**Change in volume per atom, substitution energy and distance to the site's neighbours of point defects in crystals that contain aluminium**

For 12 point defects in crystals that contain aluminium, the table gives change in volume per atom, substitution energy and distance to the site's neighbours as calculated with LDA in VASP.

<table>
<tr><th>crystal</th><th>crystal structure</th><th>defect</th><th>change in volume (%)</th><th>substitution energy (eV)</th><th>mean distance to neighbours (Å)</th></tr>
<tr><td>GaAlN2</td><td>P3m1</td><td>Zn-doped, cell of 36 atoms</td><td>0.2</td><td>2.639</td><td>1.9811</td></tr>
<tr><td>ScAl5N6</td><td>R3</td><td>Zn-doped, cell of 48 atoms</td><td>−0.6</td><td>4.756</td><td>2.0049</td></tr>
<tr><td>Mg2AlGa3O8</td><td>Imm2</td><td>Ge-doped, cell of 28 atoms</td><td>1.6</td><td>2.473</td><td>2.0120</td></tr>
<tr><td>Al2O3</td><td>R-3</td><td>Sn-doped, cell of 40 atoms</td><td>4.6</td><td>7.521</td><td>2.1402</td></tr>
<tr><td>YSc2AlN4</td><td>Pmmm</td><td>S-doped, cell of 32 atoms</td><td>2.8</td><td>1.207</td><td>2.3962</td></tr>
<tr><td>AlGa4P5</td><td>R3m</td><td>As-doped, cell of 30 atoms</td><td>0.8</td><td>0.321</td><td>2.4089</td></tr>
<tr><td>Al6Co</td><td>R-3m</td><td>Ga-doped, cell of 28 atoms</td><td>−0.1</td><td>0.195</td><td>2.4106</td></tr>
<tr><td>Al2CdS4</td><td>I-4</td><td>Mg-doped, cell of 35 atoms</td><td>0.2</td><td>1.583</td><td>2.4110</td></tr>
<tr><td>LiAlPI</td><td>R3m</td><td>Hg-doped, cell of 28 atoms</td><td>2.8</td><td>0.439</td><td>2.5249</td></tr>
<tr><td>AlCu6Ir</td><td>R-3m</td><td>Sn-doped, cell of 32 atoms</td><td>1.8</td><td>1.010</td><td>2.5597</td></tr>
<tr><td>TiAlRu2</td><td>Heusler</td><td>Ga-doped, cell of 32 atoms</td><td>0.0</td><td>0.496</td><td>2.5967</td></tr>
<tr><td>Ti4AlGeC2</td><td>P-6m2</td><td>Si-doped, cell of 32 atoms</td><td>−0.3</td><td>0.119</td><td>2.8549</td></tr>
</table>

On the whole, the crystals with a larger distance to the site's neighbours are those with a lower substitution energy, with some exceptions. Against the trend, the substitution energy of Sn-doped AlCu6Ir (1.010 eV) is higher than that of As-doped AlGa4P5 (0.321 eV), even though the distance to the site's neighbours of Sn-doped AlCu6Ir is larger, 2.5597 Å against 2.4089 Å. Of the crystals in the table, Sn-doped Al2O3 has the highest substitution energy, 7.521 eV, and Si-doped Ti4AlGeC2 the lowest substitution energy, 0.119 eV.